Crystals of space group C222 that contain antimony, calculated lattice parameter c, density and mean nearest-neighbour distance

The table lists the lattice parameter c, density and mean nearest-neighbour distance of 13 crystals of space group C222 that contain antimony, as calculated with r2SCAN in the unnamed plane-wave code. The mean atomic mass is not a calculated result but follows from the formula.

```
crystal      c (Å)  density (g/cm³)  mean nearest-neighbour distance (Å)  mean atomic mass (u)
Ga8AuSb       5.85             7.39                                2.629                    88
In6SbAsP4     6.05             5.05                                2.597                    84
AlIn3Au2Sb6   6.11             6.46                                2.714                   125
AlIn3B2Sb6    6.20             5.59                                2.504                    94
Al5InSb6      6.24             4.47                                2.687                    82
Ga2InSb3      6.29             5.55                                2.693                   103
AlGa2In3Sb6   6.38             5.37                                2.718                   103
AlIn3Tl2Sb6   6.53             6.00                                2.785                   126
In8AuSb       6.56             7.79                                2.869                   124
AuSn2Sb2      6.65             8.52                                2.832                   136
AuSn8Sb       6.75             7.64                                2.934                   127
GaAlSb2       7.68             6.01                                2.811                    85
GaInSb2       8.06             6.95                                2.903                   107
```

For GaInSb2, a lattice parameter c of 8.06 Å is calculated, which is the largest in the table. The smallest lattice parameter c is that of Ga8AuSb, 5.85 Å. A tendency can be seen for the lattice parameter c to be larger in crystals whose mean nearest-neighbour distance is larger. An exception is found for Ga8AuSb and AlIn3B2Sb6: the mean nearest-neighbour distance of Ga8AuSb is larger (2.629 Å against 2.504 Å), yet its lattice parameter c is smaller (5.85 Å against 6.20 Å).